Computed formation energy, volume per atom and density for crystals that contain zirconium

For 11 crystals that contain zirconium, we calculated the formation energy, volume per atom and density. The calculations used MACE-MPA-0 and were carried out in MACE.

```
crystal        structure  formation energy (eV/atom)  volume per atom (Å³)  density (g/cm³)
Zr4GaIn            P-6m2                       -0.33                21.245              7.2
ZrSiGe2             Pmm2                        0.18                19.782              5.6
BaSrZrSnO6          Pmm2                       -2.86                14.671              6.0
BaSrZrSnO6           I-4                       -2.88                14.529              6.1
Sr4ZrHf2SnO12       P2/m                       -3.23                13.980              6.6
Zr2Hf4C5N             C2                       -1.15                12.578             10.7
ZrGe3O8             C222                       -2.11                11.865              5.1
ZrHfTi2O8           C2/m                       -3.35                11.840              5.8
Zr3HfO8           P4/mmm                       -3.50                11.299              7.1
ZrNb2Mo3C6          P2/m                       -0.25                11.176              7.9
ZrSiGePbO8            P2                       -2.10                11.109              6.6
```

The volume per atom and the density do not follow each other in any obvious way. Density is mass per volume, counted atom by atom. The mean atomic mass in u, divided by the volume per atom in Å³, gives it. A factor of 1.6605 turns that into g/cm³. Among the crystals, 7 contain oxygen. Their mean density is 6.2 g/cm³, compared with 7.8 g/cm³ for the others. At the top of the density scale sits Zr2Hf4C5N, with 10.7 g/cm³. At the bottom sits ZrGe3O8, with 5.1 g/cm³.